# Crystals of space group Amm2: density, minimum direct gap and mean nearest-neighbour distance

Calculated density, minimum direct gap and mean nearest-neighbour distance are given for 8 crystals of space group Amm2. The calculations used PBE and were run in GPAW.

| crystal | density (g/cm³) | minimum direct gap (eV) | mean nearest-neighbour distance (Å) |
|---|---|---|---|
| KNa2Se3 | 3.00 | 0.93 | 2.785 |
| Zr3TiSe8 | 4.48 | 0.71 | 2.574 |
| MgHg3S4 | 6.02 | 0.23 | 2.537 |
| Al4SbAs3 | 3.75 | 0.75 | 2.510 |
| Al3InAs4 | 4.13 | 0.98 | 2.501 |
| Na2LiS3 | 1.96 | 1.58 | 2.476 |
| Zn3CdS4 | 4.21 | 1.56 | 2.381 |
| MgZn3S4 | 3.47 | 2.18 | 2.368 |

The minimum direct gap and the mean nearest-neighbour distance broadly move in opposite directions: a larger minimum direct gap usually comes with a smaller mean nearest-neighbour distance. A counterexample is KNa2Se3 against MgHg3S4: its minimum direct gap is larger (0.93 eV against 0.23 eV), but its mean nearest-neighbour distance of 2.785 Å is larger than the 2.537 Å of MgHg3S4. At the upper end of the minimum direct gap range is MgZn3S4 with 2.18 eV. At the lower end is MgHg3S4 with 0.23 eV.

PBE usually gives volumes slightly larger than measured, and hence densities slightly too low.